The following table holds 14 crystals that contain arsenic. For each of them the minimum direct gap and formation energy were calculated with PBE, and the program used was VASP 6.6.1.

| crystal | structure | minimum direct gap (eV) | formation energy (eV/atom) |
|---|---|---|---|
| Sr2Li2AsP | Pmm2 | 0.7 | −0.932 |
| Al2Ga3InAs6 | Cm | 0.2 | −0.361 |
| Li2NbAsO6 | R-3 | 2.9 | −2.027 |
| Al6GaAs6N | Imm2 | 1.0 | −0.442 |
| TaAsO5 | Pnma | 3.1 | −2.041 |
| Rb3As5O9 | P31m | 3.1 | −1.448 |
| Mg3As2 | P-3m1 | 0.9 | −0.612 |
| Ga4AsP3 | P-4m2 | 1.2 | −0.395 |
| Al7As6P | Imm2 | 1.4 | −0.505 |
| B5SbAs2P2 | I-4m2 | 0.4 | −0.022 |
| GaAl3As4 | R3m | 1.1 | −0.451 |
| B4Sb3As | P-4m2 | 0.7 | 0.319 |
| In6AsP5 | P3m1 | 0.2 | −0.223 |
| Al4InAs2P3 | Cm | 1.4 | −0.495 |

The formation energy is highest for B4Sb3As, at 0.319 eV/atom, and lowest for TaAsO5, at −2.041 eV/atom. The formation energy and the minimum direct gap tend to move in opposite directions: crystals with a higher formation energy usually have a smaller minimum direct gap. One exception: Ga4AsP3 has a higher formation energy than Sr2Li2AsP (−0.395 eV/atom against −0.932 eV/atom), while its minimum direct gap is larger (1.2 eV against 0.7 eV). Likewise, B4Sb3As has a higher formation energy than Al2Ga3InAs6 (0.319 eV/atom and −0.361 eV/atom), while its minimum direct gap is larger: 0.7 eV for B4Sb3As and 0.2 eV for Al2Ga3InAs6. If we take the 3 crystals that contain oxygen, their formation energy averages −1.839 eV/atom. For the rest of the table the average is −0.374 eV/atom.